Table of mean nearest-neighbour distance and density, crystals that contain oxygen

Set: 9 crystals that contain oxygen. Quantities: mean nearest-neighbour distance and density. Source: PET-OMAD-S+D3(BJ) calculations in UPET 0.3.1. The mean atomic mass is not a calculated result. It follows from the formula.

```
crystal           structure  mean atomic mass (u)  mean nearest-neighbour distance (Å)  density (g/cm³)
SrTiO3     cubic perovskite                 36.70                                2.092             5.28
Mg3ZnO4              P4/mmm                 25.29                                2.088             4.54
KScHf2O6               Amm2                 53.70                                2.070             6.69
HfTiPb2O6              I4mm                 73.68                                2.051             9.54
ZrHf2TiO8              Pmm2                 52.01                                1.986             8.25
MgIn2GeO6             P-6m2                 42.26                                1.949             6.02
Li2VBiO6                 R3                 36.98                                1.903             5.85
TiO2                  Fd-3m                 26.62                                1.799             1.85
ZnBeO2                 P3m1                 26.60                                1.709             4.88
```

The density spans from 1.85 g/cm³ for TiO2 to 9.54 g/cm³ for HfTiPb2O6. A higher density usually goes with a higher mean atomic mass in this table. The trend fails for Mg3ZnO4 against TiO2. Density: 4.54 g/cm³ and 1.85 g/cm³. Mean atomic mass: 25.29 u and 26.62 u. The mean atomic mass of Mg3ZnO4 is lower despite the higher density. TiO2 has a higher mean atomic mass than Mg3ZnO4. Its volume per atom is larger, 23.91 Å³ against 9.25 Å³. Since density is mass over volume per atom, TiO2 ends up less dense. Among the 3 crystals that contain hafnium, the mean density is 8.16 g/cm³. Among the others it is 4.74 g/cm³.